Calculations with TPSS in VASP have now been completed for 7 crystals of space group I4/mmm, and the table presents the resulting degree of spin polarisation near the Fermi level, density of states near the Fermi level and net spin moment per atom. All calculations start from structures that had previously been relaxed with PBE. The column for mean atomic mass requires no calculation, since it is determined by the formula.

```
crystal	degree of spin polarisation (%)	DOS within 0.2 eV of the Fermi level (states/eV per atom)	net moment per atom (μB)	mean atomic mass (u)
CrCd2O4	94.7	0.32	0.283	48.69
Hf2VN3	8.6	0.34	0.250	74.99
Hf2CrN3	9.4	0.35	0.410	75.17
FeCo2Pd2	65.2	0.77	1.399	77.31
FeCo2Pt2	53.8	0.83	1.421	112.77
FeCo2Ni2	70.4	1.09	1.453	58.22
Ni2Pt	69.5	1.40	0.566	104.16
```

The table shows a tendency for density of states near the Fermi level and net spin moment per atom to increase together, though not without exceptions. One departure from the trend concerns Ni2Pt and FeCo2Pt2. With a density of states near the Fermi level of 1.40 states/eV per atom, Ni2Pt lies above FeCo2Pt2 at 0.83 states/eV per atom, but its net spin moment per atom, 0.566 μB, is smaller than that of FeCo2Pt2, 1.421 μB. The net spin moment per atom follows no uniform direction along the series FeCo2Ni2 1.453 μB, FeCo2Pd2 1.399 μB, FeCo2Pt2 1.421 μB, although only one element is replaced down its group.